**Crystals of three elements: calculated degree of spin polarisation near the Fermi level, density of states near the Fermi level and net spin moment per atom**

For 7 crystals of three elements, the degree of spin polarisation near the Fermi level, density of states near the Fermi level and net spin moment per atom were determined by calculation. The method was PBE and the code was SIESTA. The calculations employ structures relaxed in advance with PBEsol. The column for mean atomic mass is taken from the formula and is not a result of the calculations.

| crystal | structure | degree of spin polarisation (%) | DOS within 0.2 eV of the Fermi level (states/eV per atom) | net moment per atom (μB) | mean atomic mass (u) |
|---|---|---|---|---|---|
| MnFeGe | P6_3/mmc | 2.4 | 0.719 | 0.912 | 61 |
| TiOF | R-3m | 99.4 | 0.696 | 0.333 | 28 |
| VFeO4 | Cmmm | 70.2 | 0.671 | 0.259 | 28 |
| BaMnAu2 | P4/mmm | 42.7 | 0.645 | 1.058 | 147 |
| MnFeP2 | Pmn2_1 | 55.8 | 0.596 | 0.227 | 43 |
| CaMn2Ge2 | I4/mmm | 30.7 | 0.525 | 0.863 | 59 |
| Mn3Zn4Re | P4/mmm | 22.0 | 0.504 | 1.221 | 77 |

On the whole, the data show an inverse tendency, with a lower mean atomic mass mostly found alongside a higher degree of spin polarisation near the Fermi level. BaMnAu2 and MnFeGe run counter to this tendency. The degree of spin polarisation near the Fermi level of BaMnAu2 (42.7 %) exceeds that of MnFeGe (2.4 %), whereas the mean atomic mass of BaMnAu2 (147 u) is higher than that of MnFeGe (61 u). TiOF shows the highest degree of spin polarisation near the Fermi level of the set (99.4 %). At the other end lies MnFeGe, with 2.4 %.